Calculations with PBE+D3(BJ) in VASP 6.6.1 gave the volume per atom and density of 8 crystals that contain carbon, which are listed in the table. The mean atomic mass was worked out from the formula and was not part of the computed results.

| crystal | structure | volume per atom (Å³) | density (g/cm³) | mean atomic mass (u) |
|---|---|---|---|---|
| NaCN | Imm2 | 15.76 | 1.7 | 16.3 |
| HgH4C4N2Cl2 | P-1 | 13.33 | 3.4 | 27.0 |
| MgC2 | P4_2/mnm | 12.57 | 2.1 | 16.1 |
| WC | Cmmm | 11.41 | 14.3 | 97.9 |
| WC | WC type | 10.36 | 15.7 | 97.9 |
| C4F | Cmmm | 10.10 | 2.2 | 13.4 |
| SiC | rock salt | 8.10 | 4.1 | 20.0 |
| CO2 | I-42d | 7.74 | 3.1 | 14.7 |

A higher density tended to go with a higher mean atomic mass in this table. C4F and NaCN did not fit this. The density of C4F was higher (2.2 g/cm³ against 1.7 g/cm³), but its mean atomic mass, 13.4 u, was lower than the 16.3 u of NaCN. Compared with C4F, NaCN has heavier atoms yet a lower density. Each atom of NaCN occupies 15.76 Å³ on average, against 10.10 Å³ in C4F, and this difference accounts for the result. The density ranged from 1.7 g/cm³ for NaCN to 15.7 g/cm³ for WC (WC type).